**Minimum direct gaps in a set of crystals that contain tellurium**

The following table holds calculated values. It gives the minimum direct gaps for 10 crystals that contain tellurium. The calculations used PBE0@PBE in GPAW. All structures had already been relaxed with PBE. This is a different method from the one used for the values. Unlike the other columns, the mean atomic mass does not come from the calculations. It is read off the formula.

| crystal | mean atomic mass (u) | minimum direct gap (eV) |
|---|---|---|
| HfGeTe4 (Cmc2_1) | 126.9 | 1.589 |
| Cd3Te2Se (P6_3mc) | 111.9 | 1.605 |
| Zn5HgTe6 (P3m1) | 107.8 | 1.785 |
| AlGaAg2Te4 (I-4) | 102.9 | 1.994 |
| MgCdTe2 (P3m1) | 98.0 | 2.628 |
| Na2Te (Pnma) | 57.9 | 2.984 |
| TeO3 (R-3c) | 43.9 | 3.116 |
| KNaTe (Pnma) | 63.2 | 3.350 |
| W2TeO9 (Cmmm) | 53.3 | 3.677 |
| MgTe (zinc blende) | 76.0 | 3.782 |

The table shows a tendency. The minimum direct gap mostly falls as the mean atomic mass grows. MgTe and TeO3 form an exception. MgTe has the higher mean atomic mass of the two, with 76.0 u against 43.9 u. Its minimum direct gap, however, is larger, with 3.782 eV against 3.116 eV. The largest minimum direct gap belongs to MgTe. The smallest minimum direct gap belongs to HfGeTe4.